Computed volume per atom, effective electron mass and minimum direct gap of selected crystals of three elements

For 10 crystals of three elements, the volume per atom, effective electron mass and minimum direct gap given here were calculated with r2SCAN, using VASP 6.6.1.

| crystal | structure | volume per atom (Å³) | electron mass (mₑ) | minimum direct gap (eV) |
|---|---|---|---|---|
| BaPdTe | I4_1md | 29.59 | 0.15 | 0.5 |
| K2PtI6 | Fm-3m | 39.77 | 0.34 | 0.6 |
| MgPb3S4 | R-3m | 24.33 | 0.29 | 1.0 |
| Al4Sb3P | P-43m | 27.01 | 0.21 | 1.3 |
| Al6SbAs5 | P3m1 | 23.91 | 0.32 | 1.3 |
| Mg4Te3Se | P-4m2 | 31.67 | 0.24 | 2.8 |
| AlB3N4 | P-43m | 6.99 | 0.40 | 4.2 |
| BaSnF6 | R-3 | 14.53 | 0.65 | 6.3 |
| K3SiF7 | P4/mbm | 14.53 | 0.54 | 7.1 |
| NaHF2 | R-3m | 11.43 | 0.62 | 8.0 |

At 8.0 eV, the minimum direct gap of NaHF2 is the largest listed here. The smallest value, 0.5 eV, is that of BaPdTe. As a rule, though with some exceptions, the crystals with the larger minimum direct gaps also have the larger effective electron masses. Mg4Te3Se goes against this trend. Its minimum direct gap is larger than that of K2PtI6, 2.8 eV against 0.6 eV. Yet its effective electron mass is smaller, 0.24 mₑ against 0.34 mₑ.